**Calculated density, mean nearest-neighbour distance and formation energy of crystals of space group P2 that contain oxygen**

This table lists the density, mean nearest-neighbour distance and formation energy of 11 crystals of space group P2 that contain oxygen. All values were calculated with SevenNet-l3i5 in SevenNet.

| crystal | density (g/cm³) | mean nearest-neighbour distance (Å) | formation energy (eV/atom) |
|---|---|---|---|
| Lu2TaNbO8 | 8.58 | 1.9820 | -3.197 |
| LuTa2InO8 | 8.55 | 1.9827 | -2.821 |
| HfSi2SnO8 | 5.92 | 1.8310 | -2.438 |
| ZrHfSi2O8 | 5.41 | 1.7943 | -2.869 |
| HfSiGeO6 | 3.78 | 1.7026 | -2.556 |
| SiGeSnO6 | 3.30 | 1.7011 | -1.859 |
| ZrSiSnO6 | 2.95 | 1.7753 | -2.385 |
| ZrSiGeO6 | 2.84 | 1.7075 | -2.493 |
| TiSiGeO6 | 2.65 | 1.6908 | -2.458 |
| ZrSiO4 | 2.62 | 1.7269 | -2.949 |
| TiSiCO6 | 2.51 | 1.5089 | -2.198 |

For LuTa2InO8 the mean nearest-neighbour distance is 1.9827 Å. No crystal in the table goes above that. For TiSiCO6 it is 1.5089 Å, and none goes below. Now compare density and mean nearest-neighbour distance. Crystals with a higher density mostly have a larger mean nearest-neighbour distance as well. This is a tendency, not a strict rule. Not every pair follows the trend. For SiGeSnO6 the density is 3.30 g/cm³ and the mean nearest-neighbour distance is 1.7011 Å. For ZrSiO4 they are 2.62 g/cm³ and 1.7269 Å. So SiGeSnO6 has the higher density, but its mean nearest-neighbour distance is smaller. We see the same kind of exception for HfSiGeO6 and ZrSiSnO6. The density is higher for HfSiGeO6 (3.78 g/cm³) than for ZrSiSnO6 (2.95 g/cm³). The mean nearest-neighbour distance does not follow. It is smaller for HfSiGeO6 (1.7026 Å) than for ZrSiSnO6 (1.7753 Å). Here is a series: TiSiGeO6 1.6908 Å, ZrSiGeO6 1.7075 Å, HfSiGeO6 1.7026 Å. Going down the group, the mean nearest-neighbour distance goes up at some steps and down at others.